Calculated values of surface energy, density of states near the Fermi level and work function are given below for 7 films that contain yttrium. All calculations used PBEsol and were run in VASP 6.6.1.

```
crystal         crystal structure    film  surface energy (J/m²)  DOS within 0.2 eV of the Fermi level (states/eV per atom)  work function (eV)
YRu2P2(100)                I4/mmm   6.0 Å                  2.152                                                      0.576               4.246
YAuPb(110)           half-Heusler   7.1 Å                  1.190                                                      0.948               4.084
YAg(110)                CsCl type  15.2 Å                  1.119                                                      0.815               3.390
YAl2Ge2(11-20)              P-3m1   8.5 Å                  1.109                                                      0.591               4.033
LuYPCl(11-20)                 R3m   3.9 Å                  1.107                                                      0.678               2.910
Y2BiO2(101)                I4/mmm   7.4 Å                  1.008                                                      0.229               2.776
LaY(11-20)                WC type   9.0 Å                  0.976                                                      1.861               2.933
```

The data suggest that the surface energy is generally higher for crystals with a larger work function. This does not hold for every pair. YAl2Ge2(11-20) has the larger work function (4.033 eV against 3.390 eV for YAg(110)), yet its surface energy is lower: 1.109 J/m² against 1.119 J/m². Of the crystals listed, YRu2P2(100) has the highest surface energy (2.152 J/m²) and LaY(11-20) the lowest (0.976 J/m²).